## Table of electron affinity and band gap for films with (10-10) faces

The table lists the electron affinity and band gap of 12 films with (10-10) faces, calculated with LDA in CP2K 2026.2.

| crystal | crystal structure | film | electron affinity (eV) | band gap (eV) |
|---|---|---|---|---|
| Si5SnC6(10-10) | P31m | 14.3 Å | 4.208 | 1.737 |
| MgTe(10-10) | NiAs type | 7.2 Å | 4.751 | 1.309 |
| AlGaCu2O4(10-10) | P-3m1 | 5.0 Å | 4.312 | 0.993 |
| SiC(10-10) | P6_3mc | 5.3 Å, H-capped | 1.876 | 3.201 |
| B6AsP2N3(10-10) | P31m | 13.0 Å | 4.220 | 0.187 |
| Cs2ZrF6(10-10) | P-3m1 | 10.7 Å | 0.715 | 6.807 |
| CdS(10-10) | NiAs type | 9.9 Å | 5.240 | 0.629 |
| AlP(10-10) | wurtzite | 16.7 Å | 4.058 | 1.726 |
| Ge(10-10) | P6_3/mmc | 6.9 Å, H-capped | 3.059 | 0.977 |
| ZnSe(10-10) | wurtzite | 13.8 Å | 4.062 | 1.579 |
| Cd3Se2S(10-10) | – | 11 Å, S at the surface | 4.837 | 1.166 |
| InN(10-10) | wurtzite | 6.1 Å | 4.890 | 0.631 |

The band gap and the electron affinity mostly move in opposite directions across the table. Compare Si5SnC6(10-10) and Ge(10-10). The band gap of Si5SnC6(10-10) is larger, 1.737 eV against 0.977 eV, yet its electron affinity of 4.208 eV is larger than the 3.059 eV of Ge(10-10). At 5.240 eV, the electron affinity of CdS(10-10) is the largest in the set. Cs2ZrF6(10-10) has the smallest, 0.715 eV.